Below are mean nearest-neighbour distance and work function of 13 sheets that contain niobium. The values come from PBE calculations run in Quantum ESPRESSO.

| crystal | mean nearest-neighbour distance (Å) | work function (eV) |
|---|---|---|
| NbMoS4 | 2.43 | 6.0 |
| NbCrS4 | 2.36 | 5.9 |
| Nb3Se2S4 | 2.51 | 5.9 |
| TaNbSe2S2 | 2.51 | 5.7 |
| NbWSe2S2 | 2.47 | 5.6 |
| NbWSe4 | 2.58 | 5.5 |
| TaNb2VS8 | 2.44 | 5.5 |
| NbCoS4 | 2.33 | 5.3 |
| TaNbTe2Se2 | 2.68 | 5.2 |
| Nb2PdSe6 | 2.55 | 5.2 |
| ScNbTe2Se2 | 2.70 | 5.1 |
| HfNbSe4 | 2.64 | 5.0 |
| Hf2TaNbSe8 | 2.63 | 4.9 |

Work function and mean nearest-neighbour distance tend to move in opposite directions: where work function is larger, mean nearest-neighbour distance is usually smaller. Nb3Se2S4 and NbCoS4 break the pattern. Work function: 5.9 eV for Nb3Se2S4, 5.3 eV for NbCoS4. Mean nearest-neighbour distance: 2.51 Å for Nb3Se2S4, 2.33 Å for NbCoS4, so the mean nearest-neighbour distance of Nb3Se2S4 is larger. Of all entries, ScNbTe2Se2 shows the largest mean nearest-neighbour distance (2.70 Å) and NbCoS4 the smallest (2.33 Å).